Results for crystals of space group P3m1 (mean nearest-neighbour distance and density of states near the Fermi level)

For this table I ran VASP 6.6.1 with PBE+D3(BJ) on 15 crystals of space group P3m1 and took their mean nearest-neighbour distance and density of states near the Fermi level from the output. The mean atomic mass I list is simply worked out from the formula of each crystal. I should add that these calculations say nothing about whether every one of these crystals can be made. Some are known only on paper.

| crystal | mean nearest-neighbour distance (Å) | DOS within 0.2 eV of the Fermi level (states/eV per atom) | mean atomic mass (u) |
|---|---|---|---|
| TaMo2Se3S3 | 2.46 | 0.267 | 78 |
| Hg2SnPbO5 | 2.28 | 0.188 | 90 |
| GaAgTeSe | 2.60 | 0.431 | 96 |
| VMoTe3S | 2.59 | 0.456 | 94 |
| ZrTiBr2 | 2.68 | 0.603 | 75 |
| Ru2TeSe3 | 2.51 | 0.797 | 94 |
| In2Te3 | 2.81 | 0.359 | 122 |
| SbPS4 | 2.49 | 0.500 | 47 |
| ZrSnSe2S2 | 2.62 | 0.342 | 72 |
| Zr2Te3Se | 2.83 | 0.305 | 107 |
| AuBiSe2 | 2.71 | 0.255 | 141 |
| CoSO | 2.03 | 0.977 | 36 |
| Be2BiCl | 2.28 | 0.181 | 66 |
| TaSnS4 | 2.52 | 0.323 | 71 |
| WSnSe3S | 2.60 | 0.358 | 95 |

In this table, mean atomic mass does not follow density of states near the Fermi level in any consistent direction. The density of states near the Fermi level ranges from 0.181 states/eV per atom for Be2BiCl up to 0.977 states/eV per atom for CoSO.